This section collects the band gap and refractive index of 10 crystals of space group Amm2 that contain oxygen. Every value was obtained from PBE calculations carried out in VASP. Whether all of these crystals can be made is not something calculations of this kind can show, and some exist only on paper.

| crystal | band gap (eV) | long-wavelength refractive index |
|---|---|---|
| BaTi2PbO6 | 2.5 | 2.491 |
| WMoO6 | 1.4 | 2.384 |
| Sr2TiPbO6 | 0.9 | 2.334 |
| KNbO3 | 2.2 | 2.266 |
| TaSbO5 | 1.0 | 2.184 |
| GeSiO3 | 2.8 | 2.136 |
| Sr2ZrHfO6 | 3.6 | 2.108 |
| Sr2Bi2BrClO4 | 3.2 | 2.050 |
| Mg2ZrTiO6 | 3.0 | 1.949 |
| NaLiCl2O8 | 5.4 | 1.489 |

The two ends of the range in band gap are marked by NaLiCl2O8, with 5.4 eV, and by Sr2TiPbO6, with 0.9 eV. On the whole, the refractive index runs against the band gap, with crystals of larger band gap mostly showing a lower refractive index. Comparing BaTi2PbO6 with TaSbO5 shows a departure from the tendency: BaTi2PbO6 has the larger band gap (2.5 eV versus 1.0 eV) but the higher refractive index (2.491 versus 2.184).